### The formation energy and band gap of crystals that contain nitrogen

For 10 crystals that contain nitrogen, the formation energy and band gap come from calculations with r2SCAN in VASP 6.6.1. The table collects them. Unlike the other columns, the mean atomic mass was not calculated. It is taken from the formula.

```
crystal       structure  formation energy (eV/atom)  mean atomic mass (u)  band gap (eV)
SiGeN2O              Cc                      -1.282                    29           4.47
Al2Ga3InN6           Pm                      -0.862                    38           1.89
Sc3Ga3In2N8          Pm                      -0.942                    43           1.69
TiNb2CN2             Pm                      -1.053                    46           0.00
ZnGe2SnN4            Cm                       0.053                    48           0.45
AlWCN              P3m1                      -0.361                    59           0.00
GaSb3N4            P3m1                       0.376                    61           0.56
ZrHf2Ti2N5         C2/m                      -1.961                    61           0.00
ZrTa2Nb2MoN6        P-6                      -1.316                    68           0.00
Ta2Nb2N5             Cm                      -1.297                    69           0.00
```

In general, a higher mean atomic mass goes with a smaller band gap. GaSb3N4 and TiNb2CN2 go against this. GaSb3N4 has a higher mean atomic mass (61 u against 46 u), yet its band gap is larger (0.56 eV against 0.00 eV). The 3 crystals that contain niobium have a mean band gap of 0.00 eV. The others have a mean of 1.29 eV.